For each of 12 niobium vacancies, we calculated the maximum shift of a host atom, defect formation energy and density of states near the Fermi level with PBEsol, using the unnamed plane-wave code, and the results are collected in the table below.

```
crystal    crystal structure                                                defect  max. shift of a host atom (Å)  defect formation energy (eV)  DOS within 0.4 eV of the Fermi level (states/eV per atom)
NbWTe4                     –                   Nb vacancy, sheet, cell of 35 atoms                           0.38                         2.839                                                       0.54
NbFeF6                 Fm-3m                          Nb vacancy, cell of 31 atoms                           0.27                         5.517                                                       0.33
Nb4Sn3                I4/mmm           Nb vacancy (10-fold site), cell of 34 atoms                           0.18                         2.031                                                       0.60
NbAl6W                P4/mmm                          Nb vacancy, cell of 31 atoms                           0.14                         2.346                                                       0.41
HfNbC2                P4/mmm                          Nb vacancy, cell of 31 atoms                           0.13                         6.454                                                       0.26
Nb10Si6C               P-31m            Nb vacancy (site 3 of 3), cell of 33 atoms                           0.12                         3.933                                                       0.47
Nb2WCN2                 P3m1    Nb vacancy (next to 3 C and 3 N), cell of 23 atoms                           0.12                         4.507                                                       0.22
Ta2NbN3                   P3            Nb vacancy (6-fold site), cell of 35 atoms                           0.10                         4.158                                                       0.20
TiNbC                   P3m1                          Nb vacancy, cell of 26 atoms                           0.09                         4.805                                                       0.83
NbAlCo2              Heusler                          Nb vacancy, cell of 31 atoms                           0.07                         2.829                                                       0.61
HfTaNb2C4               P4mm            Nb vacancy (site 1 of 2), cell of 31 atoms                           0.07                         5.228                                                       0.29
Nb3Ru                 P4/mmm  Nb vacancy (next to 4 Nb and 4 Ru), cell of 31 atoms                           0.06                         3.424                                                       0.75
```

If you compare the density of states near the Fermi level with the maximum shift of a host atom crystal by crystal, no clear trend appears. At one end of the range is the Nb vacancy in NbWTe4, whose maximum shift of a host atom is largest in the table at 0.38 Å, and at the other end is the Nb vacancy in Nb3Ru, whose maximum shift of a host atom is smallest, at 0.06 Å. We treat every defect as neutral, and the defect energies assume that atoms are exchanged with the pure elements.